In this section I turn to 7 point defects in crystals that contain germanium. Their gap between filled and empty levels and change in volume per atom, as listed below, come from calculations with HSE06 that I carried out in the unnamed plane-wave code.

```
crystal,crystal structure,defect,gap between filled and empty levels (eV),change in volume (%)
GeSn4Te5,I4,"Pb-doped, cell of 40 atoms",0.910,1.142
SiGe9,I-4,"Sn-doped, cell of 40 atoms",0.788,1.545
ZnCu2GeS4,I-42m,3.12% Cl,0.944,0.898
Ge,P6_3/mmc,3.12% Li,0.000,0.627
GeS2,I-42d,5% Te,2.973,2.696
CdGeP2,I-42d,"Cl-doped, cell of 32 atoms",1.172,1.925
ZnGeO3,R3c,"S-doped, cell of 40 atoms",2.738,3.664
```

- Of the crystals in the table, GeS2 with 5% Te has the largest gap between filled and empty levels, 2.973 eV, and Ge with 3.12% Li the smallest, 0.000 eV.
- A larger change in volume per atom goes, in most cases, with a larger gap between filled and empty levels.
- I note an exception in Sn-doped SiGe9 and ZnCu2GeS4 with 3.12% Cl. Although Sn-doped SiGe9 has a larger change in volume per atom (1.545 %) than ZnCu2GeS4 with 3.12% Cl (0.898 %), its gap between filled and empty levels of 0.788 eV is smaller than the 0.944 eV found for ZnCu2GeS4 with 3.12% Cl.